The table contains 9 crystals of two elements together with their volume per atom, elastic constant C13 and elastic constant C12, which were calculated with SevenNet-l3i5 in SevenNet.

| crystal | structure | volume per atom (Å³) | C13 (GPa) | C12 (GPa) |
|---|---|---|---|---|
| Co2Ir | P-3m1 | 12.38 | 149.33 | 280.22 |
| InNi3 | I4/mmm | 13.00 | 138.79 | 119.39 |
| Co7W | P4/mmm | 11.44 | 184.09 | 178.97 |
| V2Mn | CdI2 type | 12.61 | 95.28 | 161.65 |
| Au8Sn | I4/mmm | 18.78 | 110.63 | 115.96 |
| MgTe | wurtzite | 34.53 | 22.68 | 25.41 |
| Ca3Ag2 | P4/mbm | 29.47 | 28.28 | 25.15 |
| Li3Ag | P6_3/mmc | 16.99 | 15.97 | 25.01 |
| Ta8C5 | R-3m | 13.30 | 183.99 | 163.79 |

MgTe had the largest volume per atom of all the crystals, 34.53 Å³, whereas the volume per atom of Co7W was the smallest, 11.44 Å³. Crystals with a higher elastic constant C12 tended to have a smaller volume per atom. An exception to this was MgTe: its elastic constant C12 (25.41 GPa) was higher than that of Li3Ag (25.01 GPa), but its volume per atom (34.53 Å³) was larger than that of Li3Ag (16.99 Å³). With an elastic constant C12 of 25.15 GPa, Ca3Ag2 was almost level with Li3Ag, which had 25.01 GPa. The volume per atom of the two, however, was 29.47 Å³ and 16.99 Å³, a clear difference.